# Computed density and band gap of selected crystals of space group Fm-3m that contain chlorine

Below are the density and band gap of 8 crystals of space group Fm-3m that contain chlorine. None of these values is measured: each was calculated with PBE, using VASP.

```
crystal    density (g/cm³)  band gap (eV)
YCu6ClO8              5.25           0.00
LaScCl6               2.23           3.35
SeBr2Cl6              2.93           0.00
CaPtCl6               2.84           1.16
RbK15Cl16             2.27           4.82
NaYCl6                1.72           0.00
Ca2BeCl6              2.63           3.60
MgCl6                 1.91           0.00
```

Knowing the density of a crystal in this table tells us little about its band gap.